Computed Debye temperature, Poisson's ratio and volume per atom across crystals that contain molybdenum

Calculated values of Debye temperature, Poisson's ratio and volume per atom are given for 8 crystals that contain molybdenum. The calculations used PET-OMat-S in UPET 0.3.1.

```
crystal    structure  elastic Debye temperature (K)  Poisson's ratio  volume per atom (Å³)
Ti3Cu7Mo3        R3m                          331.9             0.37                 13.72
NbMo          P4/nmm                          335.8             0.37                 16.95
CoRu3Mo3         R3m                          401.9             0.33                 14.26
Hf3MoN4         Cmmm                          451.6             0.31                 11.30
CrAl8Mo         C2/m                          509.9             0.28                 15.03
PtIrWMo         Pmmm                          392.0             0.27                 15.23
ZrMoN2         P-3m1                          636.1             0.26                 11.19
NbMoAs4         P2/m                          403.0             0.23                 17.86
```

Where the Poisson's ratio is higher, the Debye temperature is mostly lower. Compare Hf3MoN4 with PtIrWMo: the Poisson's ratio is 0.31 against 0.27, so higher for Hf3MoN4, while the Debye temperature of Hf3MoN4 is higher, 451.6 K against 392.0 K.